### Computed net spin moment per atom, formation energy and volume per atom of selected crystals of space group Fm-3m

We computed the net spin moment per atom, formation energy and volume per atom of 8 crystals of space group Fm-3m with PBE in VASP 6.6.1. The values are listed below.

```
crystal	net moment per atom (μB)	formation energy (eV/atom)	volume per atom (Å³)
Lu6Zn15Ni8	0.0	-0.35	15.9
Ti6Ga16Co7	0.0	-0.37	14.2
ScMn2SbO6	1.0	-1.53	12.7
Sr2MgReO6	0.1	-2.46	12.7
Co16W6SiGe6	0.0	-0.07	12.2
V2Ni21B6	0.0	-0.28	9.8
Mn2Co21B6	0.9	-0.17	9.7
V2Co9Ni12C6	0.2	0.03	9.4
```

Looking down the table, one sees that the formation energy mostly runs opposite to the volume per atom: crystals with a larger volume per atom usually have a lower formation energy. A comparison of Lu6Zn15Ni8 with Sr2MgReO6 runs against this tendency: Lu6Zn15Ni8 has a larger volume per atom (15.9 Å³ against 12.7 Å³), and yet its formation energy, −0.35 eV/atom, is higher than the −2.46 eV/atom of Sr2MgReO6.